A table of work function and density of states near the Fermi level for films that contain nitrogen

We worked through 8 films that contain nitrogen in CP2K, computing the work function and density of states near the Fermi level of each with LDA, and the results went into the table below. The structures we used had already been relaxed with r2SCAN, a different method from the one used here.

| crystal | crystal structure | film | work function (eV) | DOS within 0.2 eV of the Fermi level (states/eV per atom) |
|---|---|---|---|---|
| ZrTi2N3(001) | Immm | 18.4 Å | 3.7 | 0.43 |
| Ti4VN5(001) | Immm | 14.8 Å | 3.5 | 0.48 |
| ZrTiN2(11-20) | P-6m2 | 6.1 Å | 3.7 | 0.54 |
| MoN(11-20) | WC type | 4.3 Å | 4.6 | 0.76 |
| Ti3MoN2(100) | Imm2 | 8.3 Å | 3.8 | 0.77 |
| Ti2Mo2CN(010) | Imm2 | 8.4 Å | 4.1 | 0.82 |
| V8N(100) | P4_2/mnm | 17.2 Å | 5.0 | 1.08 |
| Cr2N(10-10) | P-31m | 4.1 Å | 4.1 | 1.29 |

Of all the crystals, V8N(100) had the largest work function, 5.0 eV, and Ti4VN5(001) had the smallest work function, 3.5 eV. As a tendency rather than a strict rule, the crystals with the higher densities of states near the Fermi level also had the larger work functions.

Ti2Mo2CN(010) and MoN(11-20) were among the cases that broke the trend. With 0.82 states/eV per atom, Ti2Mo2CN(010) had a density of states near the Fermi level that was higher than the 0.76 states/eV per atom of MoN(11-20), and still its work function of 4.1 eV was smaller than the 4.6 eV of MoN(11-20). Averaged over the 5 crystals that contain titanium, the work function came to 3.8 eV, and over the rest to 4.6 eV.